## Minimum optical phonon frequency, Fermi velocity and Debye temperature of crystals of space group Cmcm

What follows is a table of 10 crystals of space group Cmcm together with their minimum optical phonon frequency, Fermi velocity and Debye temperature, each value calculated with PBEsol in Quantum ESPRESSO.

\begin{tabular}{lrrr}
\hline
crystal & min. optical phonon at Γ (cm⁻¹) & mean Fermi velocity (×10⁵ m/s) & elastic Debye temperature (K) \\
\hline
BaGe & 70.97 & 3.31 & 191.78 \\
BaSi & 74.27 & 3.37 & 217.67 \\
HfNi & 94.93 & 3.28 & 228.29 \\
HfPt & 89.28 & 4.26 & 242.70 \\
ZrNi & 120.12 & 3.13 & 290.23 \\
YGa & 98.18 & 2.98 & 328.51 \\
CaGe & 90.91 & 4.24 & 349.87 \\
YGe & 108.59 & 4.78 & 366.36 \\
HfSi & 118.34 & 5.37 & 400.05 \\
ZrSi & 162.68 & 5.00 & 526.74 \\
\hline
\end{tabular}

In general, a higher Debye temperature goes along with a higher minimum optical phonon frequency in these crystals, with some exceptions. The tendency does not hold for CaGe and ZrNi. Here the crystal with the higher Debye temperature is CaGe (349.87 K against 290.23 K), but the minimum optical phonon frequency of CaGe (90.91 cm⁻¹) is lower than that of ZrNi (120.12 cm⁻¹). A mean Debye temperature of 381.49 K is found for the 3 crystals that contain silicon, and one of 285.39 K for the remaining crystals. Of the crystals in the table, ZrSi has the highest Debye temperature, at 526.74 K, and BaGe the lowest Debye temperature, at 191.78 K.